# The distance to the site's neighbours and maximum gap near the Fermi level of point defects in crystals that contain silicon

This section collects the distance to the site's neighbours and maximum gap near the Fermi level of 12 point defects in crystals that contain silicon. Every value was obtained from PBE calculations carried out in GPAW 26.7.0.

| crystal | crystal structure | defect | mean distance to neighbours (Å) | max. gap near the Fermi level (eV) |
|---|---|---|---|---|
| SiGe | Pm | Al-doped, cell of 32 atoms | 2.463 | 0.258 |
| Si2Ge | Cm | Ga-doped, cell of 36 atoms | 2.425 | 0.280 |
| Si5Ge | P3m1 | Al-doped, cell of 36 atoms | 2.436 | 0.319 |
| SiGeSnN4 | Cm | Bi-doped, cell of 28 atoms | 2.239 | 0.356 |
| VCoSi | half-Heusler | As-doped, cell of 24 atoms | 2.369 | 0.639 |
| Si6GeC5 | P31m | B-doped, cell of 36 atoms | 1.964 | 1.142 |
| SiC | zinc blende | N-doped, cell of 32 atoms | 1.923 | 1.185 |
| SiSnC2 | P3m1 | 8.33% Ga | 2.129 | 1.247 |
| Si3N4 | P31c | Ce-doped, cell of 28 atoms | 2.165 | 1.748 |
| SiC7 | P-43m | Ge-doped, cell of 32 atoms | 1.945 | 1.828 |
| BaSi6N8 | Imm2 | S-doped, cell of 30 atoms | 2.127 | 2.855 |
| Si2N2O | Cmc2_1 | 8.33% Bi | 2.164 | 2.966 |

On the whole, the distance to the site's neighbours runs against the maximum gap near the Fermi level, with crystals of larger maximum gap near the Fermi level mostly showing a smaller distance to the site's neighbours. The trend does not hold for every pair. For Si2N2O with 8.33% Bi the maximum gap near the Fermi level is 2.966 eV, larger than the 1.185 eV of N-doped SiC, but the distance to the site's neighbours of Si2N2O with 8.33% Bi is 2.164 Å, which is larger than the 1.923 Å found for N-doped SiC. Another such case concerns Ce-doped Si3N4 and B-doped Si6GeC5. Of the two, Ce-doped Si3N4 has the larger maximum gap near the Fermi level, 1.748 eV as opposed to 1.142 eV. Even so, its distance to the site's neighbours is larger, with 2.165 Å for Ce-doped Si3N4 and 1.964 Å for B-doped Si6GeC5. Taking the 5 crystals that contain germanium as one group, their mean maximum gap near the Fermi level comes to 0.471 eV, against 1.781 eV for all other crystals in the table.